## Table of point defects in crystals that contain nitrogen: distance to the site's neighbours and maximum gap near the Fermi level

The table lists the distance to the site's neighbours and maximum gap near the Fermi level of 10 point defects in crystals that contain nitrogen. All values were calculated with r2SCAN in VASP 6.6.1.

| crystal | crystal structure | defect | mean distance to neighbours (Å) | max. gap near the Fermi level (eV) |
|---|---|---|---|---|
| Si3N4 | P6_3/m | Ge-doped, cell of 28 atoms | 1.82 | 4.7 |
| BN | zinc blende | Zn-doped, cell of 54 atoms | 1.81 | 4.5 |
| P3N5 | Imm2 | Si-doped, cell of 32 atoms | 1.69 | 3.2 |
| AlN | wurtzite | 25% C | 2.00 | 2.9 |
| Zn4Si3GeN8 | P-4 | B-doped, cell of 32 atoms | 1.65 | 2.7 |
| ScGa5N6 | R3 | O-doped, cell of 24 atoms | 2.04 | 2.2 |
| Mg3BN3 | P6_3/mmc | Pb-doped, cell of 42 atoms | 2.51 | 1.6 |
| Ge2SnN4 | P2_1/m | Al-doped, cell of 28 atoms | 1.86 | 1.4 |
| Al2B3N5 | R3m | Pb-doped, cell of 40 atoms | 2.13 | 1.3 |
| YScInN3 | P3m1 | Hg-doped, cell of 24 atoms | 2.44 | 1.3 |

When the crystals are compared, a larger distance to the site's neighbours is usually matched by a smaller maximum gap near the Fermi level. One exception is Ge-doped Si3N4 compared with B-doped Zn4Si3GeN8: Ge-doped Si3N4 has the larger distance to the site's neighbours of the two (1.82 Å against 1.65 Å), yet its maximum gap near the Fermi level is larger (4.7 eV against 2.7 eV).

O-doped ScGa5N6 and Al-doped Ge2SnN4 also go against the tendency. O-doped ScGa5N6 has the larger distance to the site's neighbours (2.04 Å against 1.86 Å). Yet its maximum gap near the Fermi level is larger than that of Al-doped Ge2SnN4: 2.2 eV against 1.4 eV. At the top of the range in distance to the site's neighbours stands Pb-doped Mg3BN3, with 2.51 Å. At the bottom stands B-doped Zn4Si3GeN8, with 1.65 Å.